### Computed formation energy, volume per atom, density and density of states near the Fermi level, crystals of space group P-62m

Below are the formation energy, volume per atom, density and density of states near the Fermi level for 10 crystals of space group P-62m. All values are my own calculations, done with r2SCAN in the unnamed plane-wave code.

| crystal | formation energy (eV/atom) | volume per atom (Å³) | density (g/cm³) | DOS within 0.2 eV of the Fermi level (states/eV per atom) |
|---|---|---|---|---|
| Ti5V | 0.0770 | 16.6 | 4.831 | 1.4 |
| Ti5Nb | 0.0585 | 17.5 | 5.252 | 1.4 |
| Ti5Ta | 0.0582 | 17.5 | 6.653 | 1.4 |
| Mg3ZnIn2 | −0.0406 | 21.7 | 4.685 | 0.4 |
| CoPdSi | −0.3755 | 12.3 | 8.672 | 0.9 |
| ThNiPb | −0.3934 | 22.7 | 12.149 | 0.6 |
| Zr3Al3Cu2Rh | −0.6473 | 16.8 | 6.425 | 0.7 |
| NbPdSi | −0.6501 | 15.1 | 8.331 | 0.8 |
| TiCoSi | −0.7438 | 12.7 | 5.875 | 0.6 |
| ThPtPb | −0.8581 | 24.6 | 14.270 | 0.5 |

Among the entries, 4 crystals contain titanium. Their mean density of states near the Fermi level is 1.2 states/eV per atom, while the others average 0.7 states/eV per atom. Sorting by formation energy roughly sorts by density of states near the Fermi level too, since higher formation energies tend to come with higher densities of states near the Fermi level. I note Mg3ZnIn2 against NbPdSi as an exception: the formation energy is −0.0406 eV/atom vs. −0.6501 eV/atom, so the formation energy of Mg3ZnIn2 is higher, while its density of states near the Fermi level, 0.4 states/eV per atom, is lower than the 0.8 states/eV per atom I get for NbPdSi.